## Crystals that contain calcium: band gaps

Listed here are 7 crystals that contain calcium with their band gaps. The values come from calculations with vdW-DF, run in SIESTA. All structures were first relaxed with r2SCAN. Mean atomic masses in the table come directly from the formulas, not from the calculations.

| crystal | mean atomic mass (u) | band gap (eV) |
|---|---|---|
| Ca3V2O8 (C2/m) | 27 | 3.486 |
| CaVO3 (Cmcm) | 28 | 1.025 |
| Ca4Bi2O (I4/mmm) | 85 | 0.953 |
| CaMgMo2N6 (Cm) | 34 | 0.321 |
| SrCaSn2Se6 (Fm-3m) | 84 | 0.000 |
| CaIn2 (P6_3/mmc) | 90 | 0.000 |
| SrCaSn2Se6 (P4/mmm) | 84 | 0.000 |

- In most cases, a crystal whose band gap is larger has a lower mean atomic mass.
- Ca4Bi2O runs against this tendency: its band gap of 0.953 eV is larger than that of SrCaSn2Se6 (Fm-3m) (0.000 eV), yet its mean atomic mass, 85 u, is higher than the 84 u of SrCaSn2Se6 (Fm-3m).
- Among the 3 crystals that contain oxygen, the band gap averages 1.821 eV. The remaining crystals average 0.080 eV.

Calculations of this kind do not show whether all of these crystals can be made, and some exist only on paper.